# Calculated band gap, electron affinity and ionisation energy of films that contain barium

For 10 films that contain barium, we calculated the band gap, electron affinity and ionisation energy with PBEsol, using GPAW 26.7.0. The results are collected in the table below. The geometries were taken from a preceding relaxation with PBE.

```
crystal,crystal structure,film,band gap (eV),electron affinity (eV),ionisation energy (eV)
BaCd2Sb2(10-11),P-3m1,3.7 Å,0.664,3.4,4.1
BaAg2S2(11-20),P-3m1,8.8 Å,0.989,3.1,4.1
Ba2PbO4(001),I4/mmm,20.1 Å,1.210,2.9,4.1
BaTe(110),rock salt,22.6 Å,1.240,2.8,4.0
Ba2S3(110),I4_1md,6.5 Å,1.656,2.4,4.0
BaO(110),rock salt,6.0 Å,0.896,1.7,2.5
Ba2TiO4(001),I4/mmm,6.7 Å,1.851,1.5,3.4
BaCl2(110),fluorite,15.5 Å,4.755,1.4,6.2
Ba2SnO4(001),I4/mmm,6.7 Å,2.230,1.4,3.6
BaF2(111),fluorite,18.0 Å,6.149,1.1,7.3
```

Of all entries, BaF2(111) shows the largest band gap and BaCd2Sb2(10-11) the smallest, at 6.149 eV and 0.664 eV respectively. In general, the band gap is smaller where the electron affinity is larger, with some exceptions. Ba2PbO4(001) runs against this trend. Its electron affinity is larger than that of BaO(110) (2.9 eV against 1.7 eV), yet its band gap is larger (1.210 eV against 0.896 eV).